### Density, maximum zone-centre phonon frequency without LO shift and formation energy of crystals that contain tin

The table below lists the density, maximum zone-centre phonon frequency without LO shift and formation energy of 9 crystals that contain tin, which we calculate with LDA in CP2K.

| crystal | structure | density (g/cm³) | max. phonon at Γ, no LO shift (cm⁻¹) | formation energy (eV/atom) |
|---|---|---|---|---|
| AgSn4 | P-6m2 | 8.12 | 130 | 0.134 |
| SnPb2SeS2 | I4/mmm | 7.55 | 172 | -0.537 |
| MoSnSe4 | P2/m | 6.62 | 253 | -0.307 |
| Ge2SnS3 | P3m1 | 4.91 | 262 | -0.380 |
| SiGe4Sn5 | Cm | 5.66 | 364 | 0.067 |
| TiSnS4 | Imma | 4.01 | 368 | -0.934 |
| Si3Ge3Sn2 | P3m1 | 4.78 | 437 | 0.109 |
| Si4GeSn | I-4m2 | 3.84 | 473 | 0.085 |
| ZnSnO2 | P4/nmm | 6.32 | 555 | -1.304 |

Crystals with a higher maximum zone-centre phonon frequency without LO shift mostly have a lower density. The tendency does not hold for ZnSnO2 and TiSnS4. With 555 cm⁻¹ against 368 cm⁻¹, ZnSnO2 has the higher maximum zone-centre phonon frequency without LO shift, yet its density (6.32 g/cm³) is higher than that of TiSnS4 (4.01 g/cm³).

The maximum zone-centre phonon frequency without LO shift ranges from 130 cm⁻¹ for AgSn4 to 555 cm⁻¹ for ZnSnO2. The 3 crystals that contain silicon have a mean maximum zone-centre phonon frequency without LO shift of 425 cm⁻¹, the others one of 290 cm⁻¹.

Compared with measurement, LDA usually gives slightly smaller volumes. The densities are then slightly too high.